**Table of density, formation energy and mean nearest-neighbour distance for crystals of space group P2/m**

For 14 crystals of space group P2/m, the density, formation energy and mean nearest-neighbour distance were calculated with LDA using SIESTA. The results are collected in the following table. The mean atomic mass in the table is not a calculated result but follows directly from the chemical formula. Calculations of this kind do not show whether all of these crystals can be made. Some of them exist only on paper.

```
crystal      density (g/cm³)  formation energy (eV/atom)  mean nearest-neighbour distance (Å)  mean atomic mass (u)
HfPtSe4                  8.8                       -0.78                               2.5641                114.91
AgAu3Sb                 13.7                        0.12                               2.7496                164.11
HfPtTe4                  9.2                       -0.45                               2.7524                147.33
HfTiTe2Se2               7.3                       -1.03                               2.6382                106.58
SnPbPCl                  6.4                       -0.55                               2.8577                 98.08
MoSnSe4                  6.5                       -0.35                               2.5622                 88.42
SbAsTeSe2                6.2                       -0.12                               2.7789                 96.44
LiInBi8Te14              7.9                       -0.28                               3.0296                149.17
TaNb3S8                  5.4                       -1.19                               2.4140                 59.68
TiSnSe4                  5.8                       -0.72                               2.5852                 80.41
GeSnS4                   4.4                       -0.47                               2.4687                 53.26
Bi4Te3Se3                7.9                       -0.31                               2.9711                145.56
Ge8Se5S3                 5.3                       -0.30                               2.7405                 67.00
ZrHfTi2S8                4.5                       -1.69                               2.4318                 51.83
```

Of all crystals listed, AgAu3Sb shows the highest formation energy (0.12 eV/atom). At the other end of the range stands ZrHfTi2S8, with -1.69 eV/atom. As a rule, though not without exceptions, a higher formation energy is accompanied by a larger mean nearest-neighbour distance. The trend does not hold for all pairs. The formation energy of AgAu3Sb is higher than that of Bi4Te3Se3 (0.12 eV/atom against -0.31 eV/atom), but its mean nearest-neighbour distance is smaller (2.7496 Å against 2.9711 Å).